## Films that contain gallium: ionisation energy, surface energy and band gap

For 10 films that contain gallium I calculated the ionisation energy, surface energy and band gap with PBEsol, using GPAW 26.7.0, and collected the results below.

```
crystal           crystal structure    film  ionisation energy (eV)  surface energy (J/m²)  band gap (eV)
GaInS2(100)                  Pmn2_1   5.7 Å                    5.72                  0.705           0.71
AlGa3Sb4(11-20)                P3m1  10.8 Å                    4.80                  0.510           0.87
Ga3SbAs2(010)                  Imm2  12.3 Å                    4.60                  0.683           0.55
GaInAsP(11-20)                 P3m1   4.1 Å                    5.43                  0.506           1.73
GaAlN2(11-20)                  P3m1   7.9 Å                    5.79                  2.309           2.19
Al3Ga2Sb5(11-20)                R3m   4.3 Å                    5.04                  0.510           1.26
Ga5SbAs4(010)                    Cm   4.1 Å                    5.16                  0.528           1.41
ZnGa2S4(101)                  I-42m  13.9 Å                    6.29                  0.648           1.96
Ga3In2As5(100)                   C2  13.9 Å                    4.73                  0.830           0.83
GaAlAs2(110)                 Pmn2_1   3.6 Å                    5.04                  0.954           0.29
```

GaAlN2(11-20) has the highest surface energy in the table at 2.309 J/m², and GaInAsP(11-20) the lowest at 0.506 J/m². Band gap and surface energy don't follow each other in any obvious way here.